This table holds calculated formation energy, mean nearest-neighbour distance and density for 10 crystals of space group P3m1 that contain tin. The method is rSCAN, and the program is VASP. The mean atomic mass is not a calculated result. It follows from the formula.

```
crystal     formation energy (eV/atom)  mean nearest-neighbour distance (Å)  mean atomic mass (u)  density (g/cm³)
Ge3Sn                            0.069                                 2.52                  84.1              5.4
SiGe5Sn2                         0.082                                 2.50                  78.6              5.1
Si7Ge3Sn2                        0.122                                 2.42                  54.3              3.9
Si4Ge7Sn5                        0.128                                 2.50                  75.9              4.9
Ge3Sn2Pb7                        0.234                                 2.80                 158.8              7.4
Si5Ge3SnC3                       0.285                                 2.12                  42.8              4.5
Si4Sn5Pb7                        0.321                                 2.75                 134.8              6.6
TaSn2B                           0.508                                 2.43                 107.3              8.5
Si4Sn5C7                         0.929                                 2.04                  49.4              5.4
Ge3Sn2C7                         1.045                                 1.81                  44.9              5.8
```

Crystals with a larger mean nearest-neighbour distance mostly have a higher mean atomic mass too. TaSn2B and SiGe5Sn2 are one counterexample. The mean nearest-neighbour distance of SiGe5Sn2 (2.50 Å) is larger than that of TaSn2B (2.43 Å), but the mean atomic mass of SiGe5Sn2 (78.6 u) is lower than that of TaSn2B (107.3 u). Si7Ge3Sn2 and TaSn2B have nearly the same mean nearest-neighbour distance, 2.42 Å and 2.43 Å, but clearly different mean atomic masses: 54.3 u against 107.3 u.